Minimum direct gap, electron affinity and ionisation energy across a set of films that contain silicon

The table below lists the minimum direct gap, electron affinity and ionisation energy of 6 films that contain silicon, which I calculated with PBEsol in SIESTA. The crystal structures had been relaxed with LDA before these calculations.

```
crystal         crystal structure   film  minimum direct gap (eV)  electron affinity (eV)  ionisation energy (eV)
HfSiO4(110)              I4_1/amd  4.6 Å                      4.1                   3.639                    7.75
Si2Ge2SnC(100)               Imm2  3.8 Å                      1.2                   4.061                    4.89
MgSiO3(001)                  Pnma  7.1 Å                      3.4                   3.247                    6.68
Si2GeN4(010)               P2_1/m  7.4 Å                      0.9                   4.760                    5.70
ZrSiO4(110)              I4_1/amd  7.0 Å                      4.4                   3.422                    7.66
SiGe2C(11-20)                 R3m  3.5 Å                      0.9                   4.049                    4.77
```

Averaged over the 3 crystals that contain germanium, the minimum direct gap was 1.0 eV. For the others the mean was 4.0 eV. There was a general tendency for a larger minimum direct gap to go with a higher ionisation energy. Si2Ge2SnC(100) and Si2GeN4(010) did not fit this. The minimum direct gap of Si2Ge2SnC(100) was larger (1.2 eV against 0.9 eV), but its ionisation energy was lower, 4.89 eV against 5.70 eV.